Using VASP 6.6.1, the volume per atom and net spin moment per atom of the 9 crystals that contain germanium collected in this table were computed with PBE. The mean atomic mass is not a calculated result but follows directly from the chemical formula.

| crystal | structure | volume per atom (Å³) | net moment per atom (μB) | mean atomic mass (u) |
|---|---|---|---|---|
| Ca6NiAu14Ge7 | Pm | 20.3 | 0.00 | 127.33 |
| La3Co4Pt2Ge6 | P4mm | 18.1 | 0.09 | 98.56 |
| BaNiGe | Pnma | 25.4 | 0.00 | 89.55 |
| Zr3NiGe3 | C2/m | 17.6 | 0.00 | 78.61 |
| Nb2VGe2 | P4/mbm | 16.2 | 0.07 | 76.40 |
| CeCo2SiGe | I4mm | 15.9 | 0.07 | 71.74 |
| Cr2Co5Ge5 | Cmcm | 13.0 | 0.08 | 63.48 |
| Ca3Mn4Ge4 | I-43m | 19.1 | 0.56 | 57.32 |
| Mn2Ni2SiGe | Pmc2_1 | 12.5 | 0.96 | 54.66 |

There is a general tendency for the net spin moment per atom to be smaller where the mean atomic mass is higher. An exception is La3Co4Pt2Ge6: its mean atomic mass (98.56 u) is higher than that of Nb2VGe2 (76.40 u), yet its net spin moment per atom, 0.09 μB, is larger than that of Nb2VGe2 (0.07 μB).